# Crystals of space group P-6m2 that contain nitrogen: calculated mean nearest-neighbour distance and Poisson's ratio

I ran PET-OMAD-S calculations in UPET for 9 crystals of space group P-6m2 that contain nitrogen, and the table gives the resulting mean nearest-neighbour distance and Poisson's ratio.

```
crystal,mean nearest-neighbour distance (Å),Poisson's ratio
TiWN2,2.142,0.221
Ti3MoN4,2.118,0.209
NbVN2,2.112,0.220
Hf3MoN4,2.201,0.291
Zr3MoN4,2.207,0.289
TaNbN2,2.191,0.239
Ta3MoN4,2.202,0.254
W3Mo5N8,2.147,0.280
TaVN2,2.117,0.219
```

There was a general tendency for a higher Poisson's ratio to go with a larger mean nearest-neighbour distance. NbVN2 and Ti3MoN4 did not fit this. The Poisson's ratio of NbVN2 was higher (0.220 against 0.209), but its mean nearest-neighbour distance was smaller, 2.112 Å against 2.118 Å. Zr3MoN4 had the largest mean nearest-neighbour distance in the table (2.207 Å), and NbVN2 had the smallest mean nearest-neighbour distance (2.112 Å).